### Minimum direct gap and electronic permittivity of crystals that contain hydrogen

Here are the minimum direct gap and electronic permittivity of 17 crystals that contain hydrogen, as obtained from PBEsol calculations with Quantum ESPRESSO. The mean atomic mass is not a calculated result. It follows directly from the chemical formula.

| crystal | structure | minimum direct gap (eV) | electronic relative permittivity | mean atomic mass (u) |
|---|---|---|---|---|
| GaHO2 | Pmn2_1 | 3.450 | 4.0 | 25.7 |
| InH3O3 | P6_3/m | 2.768 | 3.3 | 23.7 |
| Ba2OsH6 | Fm-3m | 2.192 | 4.6 | 52.3 |
| Na2LiAlH6 | Fm-3m | 2.629 | 3.8 | 8.6 |
| SrH2 | Pnma | 3.671 | 4.3 | 29.9 |
| Na4H3F | Pm-3m | 4.574 | 2.8 | 14.2 |
| K2PtH4 | I4/mmm | 2.654 | 3.0 | 39.6 |
| K2PtH6 | Fm-3m | 3.957 | 2.9 | 31.0 |
| NaBH4 | F-43m | 6.663 | 2.7 | 6.3 |
| NaBH4 | P4_2/nmc | 6.069 | 2.7 | 6.3 |
| Mg3H3N | Pm-3m | 3.488 | 4.8 | 12.8 |
| LiHF2 | R-3m | 8.299 | 1.9 | 11.5 |
| MgAgHBr2 | Pmmm | 2.219 | 5.1 | 58.6 |
| CdHF | half-Heusler | 2.128 | 5.3 | 44.1 |
| CsKH2F4 | I422 | 6.506 | 2.0 | 31.3 |
| RbKH2 | P4/mmm | 3.238 | 3.4 | 31.6 |
| Sr2OsH6 | Fm-3m | 2.430 | 4.4 | 41.3 |

There is a tendency for the electronic permittivity to be lower where the minimum direct gap is larger. The trend breaks for SrH2 and K2PtH4. Although SrH2 has the larger minimum direct gap of the two (3.671 eV and 2.654 eV), its electronic permittivity is higher, at 4.3 against 3.0. A further exception is Mg3H3N compared with Na2LiAlH6. Its minimum direct gap is larger (3.488 eV vs. 2.629 eV), while its electronic permittivity is higher (4.8 vs. 3.8). Averaged over the 4 entries that contain potassium, the electronic permittivity is 2.8. The remaining crystals average 3.8.